The rows hold 15 crystals of space group Pmn2_1. Their Young's modulus and minimum optical phonon frequency are calculated values, obtained with MACE-MPA-0 in MACE 0.3.16.

```
crystal     Young's modulus (GPa)  min. optical phonon at Γ (cm⁻¹)
GePb2C                       48.4                               32
MnGaFeBi                     63.5                               56
HfNiSiGe                     67.3                               55
NiCuAuSn                     78.0                               60
HfNiGe2                      87.1                               55
GaNiPdAs                     95.9                               71
InNi2As                     105.4                               75
Ni2SiGe                     166.6                              119
TaVO4                       171.4                               57
PdPtSi2                     171.9                               48
Sc2HfPbO6                   172.2                               68
RuTeSe                      176.1                               95
Ti2SiGe                     196.6                              114
FeNiSi2                     259.1                              143
TiTaCo2Si2                  284.2                              115
```

FeNiSi2 has the highest minimum optical phonon frequency in the table, 143 cm⁻¹. GePb2C has the lowest minimum optical phonon frequency, 32 cm⁻¹. Young's modulus and minimum optical phonon frequency go together, as a rule. A higher Young's modulus mostly comes with a higher minimum optical phonon frequency. PdPtSi2 breaks the tendency. With 171.9 GPa, its Young's modulus is higher than the 78.0 GPa of NiCuAuSn. Its minimum optical phonon frequency of 48 cm⁻¹ is lower than the 60 cm⁻¹ of NiCuAuSn. Here too the tendency fails. The Young's modulus of TaVO4 (171.4 GPa) is higher than that of GaNiPdAs (95.9 GPa), but the minimum optical phonon frequency of TaVO4 (57 cm⁻¹) is lower than that of GaNiPdAs (71 cm⁻¹). Split the table. The 6 crystals that contain silicon average 99 cm⁻¹ in minimum optical phonon frequency, the remaining ones 63 cm⁻¹.